# Table of band gap, ionisation energy and electron affinity for films that contain oxygen

The table below lists the band gap, ionisation energy and electron affinity of 7 films that contain oxygen, calculated with r2SCAN+rVV10 in the unnamed plane-wave code. These calculations start from structures relaxed with PBEsol.

```
crystal	crystal structure	film	band gap (eV)	ionisation energy (eV)	electron affinity (eV)
Mg2As2O7(110)	C2/m	10.2 Å	4.134	8.0	3.9
CaFeSO(11-20)	P6_3mc	9.3 Å	0.411	3.7	3.3
La2ScInO6(010)	P2_1/c	5.9 Å	3.193	5.6	2.4
AlIn2Cu3O6(100)	C2/m	15.2 Å	0.665	5.0	4.4
La3YO6(11-20)	P3m1	7.7 Å	3.222	4.3	1.0
Mg4ZnO5(100)	C2/m	4.3 Å	0.880	4.5	3.6
SiGeN2O(100)	P2_1	4.8 Å	3.267	7.2	3.9
```

Reading down the band gap column, the largest value is that of Mg2As2O7(110), 4.134 eV, and the smallest value is that of CaFeSO(11-20), 0.411 eV. As a rule, though not without exception, a crystal with a higher ionisation energy also has a larger band gap. An exception: AlIn2Cu3O6(100) has a higher ionisation energy than La3YO6(11-20) (5.0 eV and 4.3 eV), but the band gap of AlIn2Cu3O6(100), 0.665 eV, is smaller than that of La3YO6(11-20), 3.222 eV.